Calculated bulk modulus and elastic constant C33 of crystals of two elements

r2SCAN+rVV10 calculations performed in VASP provide the bulk modulus and elastic constant C33 of the 11 crystals of two elements collected here.

| crystal | structure | bulk modulus (GPa) | C33 (GPa) |
|---|---|---|---|
| MoB2 | P6/mmm | 317 | 398.93 |
| PtTe2 | CdI2 type | 56 | 46.45 |
| TiS2 | P6_3mc | 42 | 42.34 |
| InN | wurtzite | 142 | 230.36 |
| PtSe2 | CdI2 type | 43 | 20.30 |
| BP | R3m | 71 | 24.89 |
| ScTe | NiAs type | 69 | 116.97 |
| MoS2 | P6_3/mmc | 59 | 51.07 |
| HfB2 | P6/mmm | 264 | 473.10 |
| CrSi2 | P6_422 | 222 | 464.17 |
| ZrS2 | P6_3mc | 37 | 34.90 |

HfB2 and PtSe2 mark the two ends of the elastic constant C33 range, at 473.10 GPa and 20.30 GPa respectively. A higher elastic constant C33 is, for most entries, accompanied by a higher bulk modulus. Compared with BP, PtTe2 combines a higher elastic constant C33 (46.45 GPa versus 24.89 GPa) with a lower bulk modulus (56 GPa versus 71 GPa), contrary to the tendency stated above. For the crystals that contain sulfur, 3 in number, the elastic constant C33 averages 42.77 GPa. The others average 221.90 GPa.